The rows hold 12 crystals of space group P-62m that contain gold. Their mean nearest-neighbour distance and density are calculated values, obtained with PET-OMat-S in UPET. The mean atomic mass is not a calculated result. It follows from the formula.

```
crystal     mean nearest-neighbour distance (Å)  mean atomic mass (u)  density (g/cm³)
MgAuP                                    2.6071                    84             7.88
Co2NiAuAs2                               2.4199                    87            10.33
Zn5Au                                    2.7375                    87             9.48
ScAuP                                    2.5728                    91             8.67
FeAuP                                    2.3646                    95            10.33
Mn2NiAuSb2                               2.6609                   102             9.01
ZrHfAl2Au2                               2.6983                   120            10.67
YInAu                                    2.9440                   134             9.56
GaAu6Si2                                 2.7745                   145            13.98
LaInAu                                   3.0374                   150             9.65
GdInAu                                   2.9723                   156            10.83
AlAu5                                    2.8578                   169            16.02
```

The mean nearest-neighbour distance of LaInAu is the largest here, at 3.0374 Å. That of FeAuP is the smallest, at 2.3646 Å. Mean nearest-neighbour distance and mean atomic mass go together, as a rule. A larger mean nearest-neighbour distance mostly comes with a higher mean atomic mass. One exception is MgAuP. Its mean nearest-neighbour distance is larger than that of FeAuP, 2.6071 Å against 2.3646 Å. Yet its mean atomic mass is lower, 84 u against 95 u.